Crystals that contain oxygen: bulk modulus, volume per atom and Poisson's ratio

Below are 10 crystals that contain oxygen with their bulk modulus, volume per atom and Poisson's ratio. The values come from SevenNet-l3i5 calculations in SevenNet.

<table>
<tr><th>crystal</th><th>bulk modulus (GPa)</th><th>volume per atom (Å³)</th><th>Poisson's ratio</th></tr>
<tr><td>La4Se3SO2 (Pmc2_1)</td><td>55.1</td><td>25.4</td><td>0.35</td></tr>
<tr><td>Na3InO2 (Pmmm)</td><td>31.0</td><td>17.6</td><td>0.23</td></tr>
<tr><td>MgZnCd2Hg2O6 (Cm)</td><td>95.0</td><td>15.9</td><td>0.40</td></tr>
<tr><td>La2TaNbO8 (C2)</td><td>110.6</td><td>14.2</td><td>0.32</td></tr>
<tr><td>CeO2 (fluorite)</td><td>171.9</td><td>13.6</td><td>0.33</td></tr>
<tr><td>ScIn3O6 (R3)</td><td>155.7</td><td>12.9</td><td>0.33</td></tr>
<tr><td>Ce2TiO6 (P-3m1)</td><td>183.2</td><td>12.2</td><td>0.33</td></tr>
<tr><td>LuTaSi2O8 (I-4m2)</td><td>220.0</td><td>11.0</td><td>0.31</td></tr>
<tr><td>NaLiTi4O6 (P-3m1)</td><td>126.4</td><td>9.9</td><td>0.35</td></tr>
<tr><td>Mg5Zn2O7 (Immm)</td><td>151.3</td><td>9.8</td><td>0.26</td></tr>
</table>

On the whole, the volume per atom is smaller where the bulk modulus is higher. Compare CeO2 with NaLiTi4O6: the bulk modulus is 171.9 GPa and 126.4 GPa respectively, so CeO2 has the higher bulk modulus, yet its volume per atom is larger (13.6 Å³ against 9.9 Å³). Of all the entries, La4Se3SO2 has the largest volume per atom, at 25.4 Å³. The smallest is that of Mg5Zn2O7, at 9.8 Å³.